Computed mean nearest-neighbour distance and minimum optical phonon frequency of crystals that contain calcium

The table lists the mean nearest-neighbour distance and minimum optical phonon frequency of 16 crystals that contain calcium, all calculated with CHGNet 0.3.0 in the chgnet package.

```
crystal,structure,mean nearest-neighbour distance (Å),min. optical phonon at Γ (cm⁻¹)
CaPt2,cubic Laves,2.889,39
SrCaO2,R-3m,2.489,104
CaHfO3,cubic perovskite,2.221,-98
BaCaNb2O6,P4/mmm,2.220,-102
SrCaZrPtO6,Pmmm,2.191,-341
BaCaNbFeO6,F-43m,2.184,-178
CaNbFePbO6,F-43m,2.170,-204
CaVSeO2,Amm2,2.170,-331
SrCaZrCrO6,Pmmm,2.124,-178
Ca3HfMoO7,I4mm,2.117,-81
Ca2NbFeO6,P4/mmm,2.106,-160
CaTi2GeO6,Fm-3m,2.099,-344
Ca2TiGeO6,P4/mmm,2.055,-30
SrCaAl2O6,P4/mmm,2.051,107
CaCdCo4O8,F-43m,1.986,97
SrCaO4,I422,1.847,105
```

Between mean nearest-neighbour distance and minimum optical phonon frequency the table reveals no consistent trend. SrCaAl2O6 shows the highest minimum optical phonon frequency in the table (107 cm⁻¹), CaTi2GeO6 the lowest (-344 cm⁻¹). The mean nearest-neighbour distance hardly separates Ca2NbFeO6 (2.106 Å) from CaTi2GeO6 (2.099 Å), yet the minimum optical phonon frequency does, at -160 cm⁻¹ and -344 cm⁻¹.

Any negative phonon frequency in the table is to be read as an imaginary frequency. It indicates that the structure is unstable in this form.